# Computed effective hole mass and mean nearest-neighbour distance of crystals that contain germanium

Calculations with WC, run in SIESTA, gave the effective hole mass and mean nearest-neighbour distance of 14 crystals that contain germanium, which are listed in the table.

```
crystal     structure  hole mass (mₑ)  mean nearest-neighbour distance (Å)
Ge4SnTe4S         R3m           0.088                                2.843
GeSn3Se8           C2           0.341                                2.512
GeSe2          P3_121           0.631                                2.428
Ge3SnSe8           C2           0.369                                2.427
Si9Ge             R3m           0.195                                2.366
ZrHfTiGeO8       Pmmm           1.846                                1.969
ZnCdGe2O6          R3           2.263                                1.946
ZnGeN2         Pna2_1           0.489                                1.911
ZnGeO2         Pmc2_1           0.952                                1.905
SiGeSn2O8         P-1           1.653                                1.870
SiGe2SnO8        Imm2           1.352                                1.860
ScInGe2O7          C2           1.342                                1.838
Ge2N2O             Cc           1.971                                1.824
SiGeO4       I4_1/amd           1.562                                1.685
```

- The largest effective hole mass in the table was found for ZnCdGe2O6 (2.263 mₑ), the smallest effective hole mass for Ge4SnTe4S (0.088 mₑ).
- Across the table, the mean nearest-neighbour distance was generally smaller for crystals whose effective hole mass was larger.
- The tendency did not hold for ZnCdGe2O6 and ScInGe2O7. Although the effective hole mass of ZnCdGe2O6 was larger (2.263 mₑ, compared with 1.342 mₑ), its mean nearest-neighbour distance came out larger (1.946 Å, compared with 1.838 Å).
- A mean effective hole mass of 1.618 mₑ was found for the 8 crystals that contain oxygen, and one of 0.352 mₑ for all others.